Point defects in crystals that contain oxygen: substitution energy and gap between filled and empty levels

The table lists the substitution energy and gap between filled and empty levels of 9 point defects in crystals that contain oxygen. All values were calculated with r2SCAN in GPAW.

| crystal | crystal structure | defect | substitution energy (eV) | gap between filled and empty levels (eV) |
|---|---|---|---|---|
| WMoO6 | P4/nmm | Ta-doped, cell of 32 atoms | -1.404 | 0.0 |
| TiGeO4 | P-42_1m | Sc-doped, cell of 24 atoms | 1.382 | 0.0 |
| Na2SO4 | Fddd | Ag-doped, cell of 28 atoms | 3.486 | 4.2 |
| KNO3 | R3m | Na-doped, cell of 35 atoms | 0.544 | 3.5 |
| ScIn3O6 | R3 | Ti-doped, cell of 40 atoms | 2.095 | 0.0 |
| Ca2SiCO6 | R32 | Lu-doped, cell of 40 atoms | 1.176 | 0.0 |
| BiVO4 | I4_1/amd | Cd-doped, cell of 36 atoms | 2.159 | 0.0 |
| CdHClO | P6_3mc | S-doped, cell of 32 atoms | 2.945 | 0.0 |
| BaSrZrGeO6 | F-43m | K-doped, cell of 40 atoms | 4.446 | 0.0 |

Of all crystals listed, K-doped BaSrZrGeO6 has the highest substitution energy (4.446 eV). Ta-doped WMoO6 has the lowest substitution energy (-1.404 eV). No clear trend links the substitution energy to the gap between filled and empty levels here.

Each defect is neutral. The energies are computed with the pure elements as the source and sink of exchanged atoms.